Calculations with PET-OMat-S in UPET 0.3.1 supplied the longitudinal speed of sound and shear modulus shown here for 6 crystals of space group Imm2. Unlike the other columns, the mean atomic mass comes directly from the formula, not from calculation.

\begin{tabular}{lrrr}
\hline
crystal & longitudinal speed of sound (km/s) & mean atomic mass (u) & shear modulus (GPa) \\
\hline
Ta5CrC3N3 & 6.292 & 86 & 153.13 \\
Hf3Nb2C2N3 & 6.373 & 79 & 146.04 \\
B5Sb3As2 & 6.304 & 57 & 90.73 \\
In2BSbAs2 & 4.233 & 85 & 32.58 \\
In3Sb2P & 3.741 & 103 & 22.13 \\
HgPb2Te3 & 2.017 & 166 & 10.59 \\
\hline
\end{tabular}

Crystals with a higher longitudinal speed of sound mostly have a higher shear modulus as well, though not without exceptions. Consider Hf3Nb2C2N3 and Ta5CrC3N3. Although the longitudinal speed of sound of Hf3Nb2C2N3 is higher (6.373 km/s against 6.292 km/s), its shear modulus is lower: 146.04 GPa against 153.13 GPa.